Mean nearest-neighbour distance, formation energy and bulk modulus for crystals that contain tungsten

Below are 15 crystals that contain tungsten with their mean nearest-neighbour distance, formation energy and bulk modulus. Each value was computed in UPET 0.3.1 at the PET-OMat-S+D3(BJ) level.

| crystal | structure | mean nearest-neighbour distance (Å) | formation energy (eV/atom) | bulk modulus (GPa) |
|---|---|---|---|---|
| W3MoTe3Se4S | Pm | 2.5506 | -0.4406 | 54 |
| WMoSe3S | Pmn2_1 | 2.4678 | -0.7116 | 56 |
| WMoSe3S | P2_1/m | 2.4653 | -0.7053 | 54 |
| W2TeSe3 | P2_1/m | 2.5674 | -0.4221 | 52 |
| W3MoTe2SeS5 | Pm | 2.4646 | -0.6874 | 54 |
| W5Se4S6 | Cm | 2.4381 | -0.7916 | 57 |
| W4Te3Se5 | Pm | 2.5834 | -0.3595 | 51 |
| Cu2WSe2S2 | P2 | 2.2940 | -0.3408 | 34 |
| W3MoTe4Se4 | Pmm2 | 2.5964 | -0.3398 | 52 |
| W3MoTeSe4S3 | Pm | 2.4741 | -0.6662 | 57 |
| W4TeSe6S | Cm | 2.5193 | -0.5344 | 55 |
| W2Te3Se | P-3m1 | 2.6650 | -0.1790 | 51 |
| WMoTeSe3 | Pmn2_1 | 2.5622 | -0.5021 | 57 |
| W3MoTe4Se4 | Pm | 2.5951 | -0.3409 | 50 |
| WMoSe3S | Cm | 2.4866 | -0.7075 | 56 |

The formation energy is highest for W2Te3Se and lowest for W5Se4S6. The two values are -0.1790 eV/atom and -0.7916 eV/atom. A higher bulk modulus usually goes with a lower formation energy in this table. Not all pairs follow the trend. WMoTeSe3 has a higher bulk modulus than WMoSe3S (P2_1/m) (57 GPa vs. 54 GPa). Its formation energy is higher, though: -0.5021 eV/atom vs. -0.7053 eV/atom.